# Computed values: density and volume per atom of crystals of space group Pnma that contain silicon

The table covers 17 crystals of space group Pnma that contain silicon. Its columns give the density and volume per atom, computed with PET-OMat-S in UPET 0.3.1. Mean atomic mass comes from the chemical formula alone. No calculation was needed for it.

```
crystal  mean atomic mass (u)  density (g/cm³)  volume per atom (Å³)
MnIrSi                     92             10.9                14.027
NbIrSi                    104             11.5                15.072
Pt2Si                     139             15.4                14.999
TiNiSi                     45              5.7                13.182
DyRuSi                     97              9.0                17.946
DyCoSi                     83              8.3                16.585
NiSi                       43              5.9                12.120
CoWSi                      90             11.9                12.608
Ru2Si                      77              9.6                13.243
CoSi                       44              6.2                11.699
MnCoSi                     47              6.6                11.938
HfFeSi                     87             10.0                14.469
RhSi                       65              7.8                13.998
PtWSi                     136             15.3                14.754
IrSi                      110             12.6                14.526
MgSiO3                     20              4.0                 8.394
LaSi                       83              5.4                25.648
```

The largest volume per atom belongs to LaSi, with 25.648 Å³. The smallest volume per atom belongs to MgSiO3, with 8.394 Å³. Crystals with a larger volume per atom tend to have a higher mean atomic mass as well. The rule is not strict. Compare LaSi and IrSi. LaSi has the larger volume per atom, 25.648 Å³ against 14.526 Å³. But its mean atomic mass, 83 u, is lower than the 110 u of IrSi. The same happens with DyCoSi and MnIrSi. Of the two, DyCoSi has the larger volume per atom: 16.585 Å³ as against 14.027 Å³. But the mean atomic mass of DyCoSi is lower than that of MnIrSi, at 83 u as against 92 u. Down one group of the periodic table the volume per atom climbs step by step: CoSi 11.699 Å³, RhSi 13.998 Å³, IrSi 14.526 Å³.